Here are 6 films that contain thorium, each with its surface energy and mean nearest-neighbour distance. None of these numbers is measured. They come from PET-MAD-S 1.6 calculations that I ran in UPET.

| crystal | crystal structure | film | surface energy (J/m²) | mean nearest-neighbour distance (Å) |
|---|---|---|---|---|
| ThSO(100) | P4/nmm | 3.9 Å | 0.672 | 2.4694 |
| ThCu2Si2(100) | I4/mmm | 8.2 Å | 1.653 | 2.4956 |
| ThRh2Si2(100) | I4/mmm | 8.1 Å | 1.889 | 2.5014 |
| ThGe2(001) | Cmcm | 6.0 Å | 1.140 | 2.7295 |
| ThCd2(11-20) | P6/mmm | 10.0 Å | 1.142 | 3.0607 |
| Th2Ag(101) | I4/mcm | 6.8 Å | 1.293 | 3.0645 |

Of all the crystals in the table, ThRh2Si2(100) has the highest surface energy, 1.889 J/m². The lowest surface energy, 0.672 J/m², belongs to ThSO(100). I looked for a link between the surface energy and the mean nearest-neighbour distance in these crystals and did not find a clear one.